For 18 crystals of space group Pm, the table gives the Young's modulus and Debye temperature as calculated with MACE-MPA-0 in MACE 0.3.16.

```json
[
  {"crystal": "MnFe3B4", "Young's modulus (GPa)": 391, "elastic Debye temperature (K)": 794.47},
  {"crystal": "Fe3CoB4", "Young's modulus (GPa)": 393, "elastic Debye temperature (K)": 780.37},
  {"crystal": "Zr2TiNbSi4", "Young's modulus (GPa)": 246, "elastic Debye temperature (K)": 551.13},
  {"crystal": "ZrTaSi2", "Young's modulus (GPa)": 254, "elastic Debye temperature (K)": 454.59},
  {"crystal": "TaNbN2", "Young's modulus (GPa)": 270, "elastic Debye temperature (K)": 446.00},
  {"crystal": "Ni6PdIrSi8", "Young's modulus (GPa)": 181, "elastic Debye temperature (K)": 443.46},
  {"crystal": "ZrSi3GeSnN8", "Young's modulus (GPa)": 112, "elastic Debye temperature (K)": 440.40},
  {"crystal": "TaNbMo2As8", "Young's modulus (GPa)": 215, "elastic Debye temperature (K)": 405.72},
  {"crystal": "Fe6Ni2As3P", "Young's modulus (GPa)": 115, "elastic Debye temperature (K)": 333.78},
  {"crystal": "Mg8TeSeS6", "Young's modulus (GPa)": 44, "elastic Debye temperature (K)": 295.92},
  {"crystal": "Mg5ZnTeSe3S2", "Young's modulus (GPa)": 47, "elastic Debye temperature (K)": 261.11},
  {"crystal": "ZnCd2HgS4", "Young's modulus (GPa)": 45, "elastic Debye temperature (K)": 206.01},
  {"crystal": "Ga4Te2SeS", "Young's modulus (GPa)": 36, "elastic Debye temperature (K)": 187.21},
  {"crystal": "Mg4CdHgAs4", "Young's modulus (GPa)": 35, "elastic Debye temperature (K)": 185.08},
  {"crystal": "TiNbTe2Se2", "Young's modulus (GPa)": 36, "elastic Debye temperature (K)": 177.66},
  {"crystal": "GaInTeS", "Young's modulus (GPa)": 27, "elastic Debye temperature (K)": 158.20},
  {"crystal": "Ag2AuSn", "Young's modulus (GPa)": 43, "elastic Debye temperature (K)": 145.28},
  {"crystal": "Mg2In2HgPb", "Young's modulus (GPa)": 16, "elastic Debye temperature (K)": 98.76}
]
```

MnFe3B4 has the highest Debye temperature in the table, 794.47 K, and Mg2In2HgPb the lowest, 98.76 K. In most cases, a crystal with a higher Debye temperature also has a higher Young's modulus.

The tendency does not hold for Mg4CdHgAs4 and Ag2AuSn: Mg4CdHgAs4 has the higher Debye temperature, 185.08 K against 145.28 K, but a lower Young's modulus, 35 GPa against 43 GPa. The 3 crystals that contain iron have a mean Debye temperature of 636.21 K. For the others, the mean is 297.10 K.